We calculated the minimum direct gap and volume per atom of 11 crystals of three elements with r2SCAN+D3(BJ), using the unnamed plane-wave code. The results are shown in the table below. The mean atomic mass in the table comes from the formula of each crystal, not from the calculations.

```
crystal	structure	minimum direct gap (eV)	mean atomic mass (u)	volume per atom (Å³)
WMoTe4	Cm	1.14	132	25.7
Mo2Se3S	P3m1	1.20	77	19.8
Sn3Se4S2	C2/m	1.39	82	25.3
Ga2AsP	P-4m2	1.64	61	21.2
LiZnP	half-Heusler	2.31	34	15.1
CuScO2	R-3m	2.46	35	12.6
Li5NCl2	R-3m	2.80	15	13.1
LiCuCl2	R-3m	2.85	35	16.2
ScAgO2	R-3m	3.24	46	13.6
Sr2SnO4	Cmce	3.84	51	14.7
CdSO4	Pmn2_1	4.41	35	12.0
```

There is a tendency in the table: where the minimum direct gap is larger, the volume per atom is usually smaller. It is a tendency, not a strict law, so some crystals may not follow it. We can see an exception when we compare Sr2SnO4 with CuScO2. Sr2SnO4 has the larger minimum direct gap (3.84 eV against 2.46 eV), and yet its volume per atom of 14.7 Å³ is larger than the 12.6 Å³ of CuScO2.